The table lists density, density of states at the Fermi level and volume per atom for 9 crystals that contain tin, calculated with PBEsol in the unnamed plane-wave code.

| crystal | structure | density (g/cm³) | DOS at the Fermi level (states/eV per atom) | volume per atom (Å³) |
|---|---|---|---|---|
| GeSn | wurtzite | 5.6 | 0.026 | 28.5 |
| ZrCo2Sn2 | I4/mmm | 8.5 | 0.743 | 17.5 |
| Sn9Pb | C2 | 7.7 | 0.462 | 27.3 |
| SiGe2Sn | P3m1 | 4.9 | 0.055 | 24.9 |
| AlInSn4C2 | P-6m2 | 6.9 | 0.322 | 19.4 |
| Ir3RuSn4 | R3 | 14.0 | 0.747 | 17.1 |
| Sr2Mn2ZnSn3 | I4mm | 5.7 | 0.605 | 25.7 |
| Si5Ge2Sn2C | Imm2 | 4.3 | 0.127 | 20.8 |
| LaYPt4Sn4 | P4mm | 11.3 | 0.581 | 21.9 |

In most pairs of crystals, the one with the higher density also has the higher density of states at the Fermi level. The comparison of GeSn with Si5Ge2Sn2C runs against the tendency: the density of GeSn is higher (5.6 g/cm³ against 4.3 g/cm³), whereas its density of states at the Fermi level is lower (0.026 states/eV per atom against 0.127 states/eV per atom).

Calculations of this kind do not show whether all of these crystals can be made, and some of them exist only on paper.